**A table of band gaps for crystals that contain vanadium**

We start with 12 crystals that contain vanadium. Their band gaps were calculated with PBEsol+U in SIESTA, and the table shows the results. The structures themselves come from an earlier relaxation with PBEsol, not from the method used for the properties. Do not mistake the mean atomic mass for a computed property, because it comes straight from the formula of each crystal.

```
crystal           structure  mean atomic mass (u)  band gap (eV)
Na2VNO6                 R32                  20.7            2.1
VAlO4                I4_1/a                  23.7            2.0
V2O5                   Pbam                  26.0            1.4
KVF3       cubic perovskite                  29.4            1.8
YVO4                 I4_1/a                  34.0            2.9
NbVO4                  P2_1                  34.6            0.6
LuV4AgO12               P-1                  37.7            1.7
VInO4                I4_1/a                  38.3            1.8
LuVO4                I4_1/a                  48.3            2.7
HfVO4                  P2_1                  48.9            0.0
HfVO4                    Cm                  48.9            1.4
VTlO3                  Pbcm                  60.7            3.0
```

In this table the mean atomic mass and the band gap show no clear relation to each other. At one end of the range is VTlO3, whose band gap is largest in the table at 3.0 eV, and at the other end is HfVO4 (P2_1), whose band gap is smallest, at 0.0 eV.